Computed longitudinal speed of sound and lattice parameter a across crystals of the Cu3Au type

This table covers 8 crystals of the Cu3Au type. It shows longitudinal speed of sound and lattice parameter a. Each value is an LDA result from Quantum ESPRESSO 7.5.

```
crystal  longitudinal speed of sound (km/s)   a (Å)
ScPd3                                 5.365  3.9040
NiMo3                                 6.197  3.8007
AgMo3                                 6.040  3.9198
TiIr3                                 5.682  3.8091
NbIr3                                 5.893  3.8595
Mg3Sb                                 4.424  4.4144
ScPt3                                 4.815  3.9184
SrLa3                                 2.799  5.2084
```

Of all the crystals here, NiMo3 has the highest longitudinal speed of sound. Its value is 6.197 km/s. The lowest longitudinal speed of sound is that of SrLa3, 2.799 km/s. Crystals with a higher longitudinal speed of sound mostly have a smaller lattice parameter a. The trend is not strict. One exception is AgMo3 compared with ScPd3. The longitudinal speed of sound of AgMo3 is higher (6.040 km/s against 5.365 km/s). Its lattice parameter a, 3.9198 Å, is still larger than the 3.9040 Å of ScPd3.